Calculated maximum zone-centre phonon frequency without LO shift, volume per atom and minimum optical phonon frequency of crystals that contain scandium

This table holds the maximum zone-centre phonon frequency without LO shift, volume per atom and minimum optical phonon frequency that I calculated for 12 crystals that contain scandium. The calculations were done with LDA in CP2K 2026.2.

| crystal | structure | max. phonon at Γ, no LO shift (cm⁻¹) | volume per atom (Å³) | min. optical phonon at Γ (cm⁻¹) |
|---|---|---|---|---|
| ScN | P6_3/mmc | 519.18 | 12.84 | 241.5 |
| ScAgI4 | P2/m | 239.00 | 32.85 | 26.5 |
| ScAl3 | Cu3Au type | 344.34 | 16.25 | 242.9 |
| ScAlO3 | R3c | 715.43 | 9.44 | 244.8 |
| Sc4GeTe7 | P-3m1 | 256.25 | 27.70 | 17.2 |
| Sc2GaInS6 | Cm | 416.30 | 20.36 | 61.5 |
| Y2ScAlO6 | R-3 | 740.36 | 10.86 | 116.9 |
| YSc2N3 | P-3m1 | 626.21 | 11.88 | 157.5 |
| KScO2 | R-3m | 539.66 | 12.92 | 135.5 |
| ScBSb2 | Pmma | 635.26 | 20.83 | -155.6 |
| ScSbO4 | I4_1/amd | 812.46 | 12.60 | 52.8 |
| ScB2N3 | P6_3/mcm | 1251.59 | 13.33 | -165.1 |

Sorting by volume per atom shows a tendency: the crystals with a larger volume per atom mostly have a lower maximum zone-centre phonon frequency without LO shift. An exception is ScB2N3: its volume per atom (13.33 Å³) is larger than that of YSc2N3 (11.88 Å³), yet its maximum zone-centre phonon frequency without LO shift (1251.59 cm⁻¹) is higher than that of YSc2N3 (626.21 cm⁻¹). I separated the 4 crystals that contain oxygen from the rest. Their mean volume per atom is 11.46 Å³, that of the rest 19.50 Å³. The densities here are likely slightly too high, since LDA usually gives volumes slightly smaller than measured. In the phonon table, I list imaginary frequencies as negative numbers. Wherever one appears, the structure is not stable in this form.